Each row of the table is one of 16 point defects in crystals that contain sulfur, and the columns give its substitution energy, distance to the site's neighbours and change in volume per atom. The numbers were calculated in MACE 0.3.16 with MACE-MPA-0+D3(BJ).

| crystal | crystal structure | defect | substitution energy (eV) | mean distance to neighbours (Å) | change in volume (%) |
|---|---|---|---|---|---|
| MoTeS | P6_3mc | N-doped, cell of 24 atoms | 2.1 | 2.0143 | −1.9 |
| ZnS | zinc blende | Cu-doped, cell of 32 atoms | 1.5 | 2.2850 | −0.5 |
| WMoSe2S2 | P-6m2 | Cr-doped, cell of 24 atoms | 1.3 | 2.3437 | −0.1 |
| W2SeS3 | C2/m | Cr-doped, cell of 24 atoms | 1.1 | 2.3676 | −0.5 |
| Cd4Hg2SeS5 | P3m1 | Al-doped, cell of 36 atoms | −1.6 | 2.3707 | −1.3 |
| Ga2SeS | P-6m2 | Ge-doped, cell of 32 atoms | 1.2 | 2.3904 | −0.2 |
| Mo4Te3S5 | P3m1 | P-doped, cell of 48 atoms | 1.5 | 2.4145 | −0.2 |
| WMo3S8 | Pmm2 | Sc-doped, cell of 24 atoms | −0.2 | 2.4787 | 1.6 |
| WS2 | P6_3/mmc | Cl-doped, +2.4% biaxial strain in the (0001) plane, cell of 24 atoms | 0.6 | 2.4832 | 0.6 |
| ZrSnSe3S | P3m1 | Al-doped, cell of 24 atoms | −0.6 | 2.5823 | −1.2 |
| Y2CdS4 | spinel | Tl-doped, cell of 28 atoms | 0.9 | 2.7430 | 2.3 |
| GaIn3Se2S2 | P3m1 | I-doped, cell of 32 atoms | −0.1 | 2.7837 | 0.6 |
| Zr2HfSeS5 | P3m1 | Br-doped, cell of 36 atoms | −0.7 | 2.7996 | 0.8 |
| Mo4Se3S5 | P3m1 | Bi-doped, cell of 36 atoms | 2.4 | 2.8306 | 2.0 |
| SnS2 | P6_3mc | Br-doped, cell of 24 atoms | −0.2 | 2.8597 | 3.1 |
| Zr2Hf3SeS9 | Cm | I-doped, cell of 30 atoms | 0.4 | 2.9501 | 3.6 |

Of the crystals listed, I-doped Zr2Hf3SeS9 has the largest change in volume per atom (3.6 %) and N-doped MoTeS the smallest (−1.9 %). As a rule, the distance to the site's neighbours is larger where the change in volume per atom is larger. This is a tendency, not a strict law. Cr-doped WMoSe2S2 and Al-doped ZrSnSe3S go against this tendency. Cr-doped WMoSe2S2 has the larger change in volume per atom of the two (−0.1 % against −1.2 %), yet its distance to the site's neighbours (2.3437 Å) is smaller than that of Al-doped ZrSnSe3S (2.5823 Å). The same happens for Cu-doped ZnS and Al-doped Cd4Hg2SeS5. Although Cu-doped ZnS has a larger change in volume per atom (−0.5 %, against −1.3 % for Al-doped Cd4Hg2SeS5), its distance to the site's neighbours is smaller, at 2.2850 Å compared with 2.3707 Å.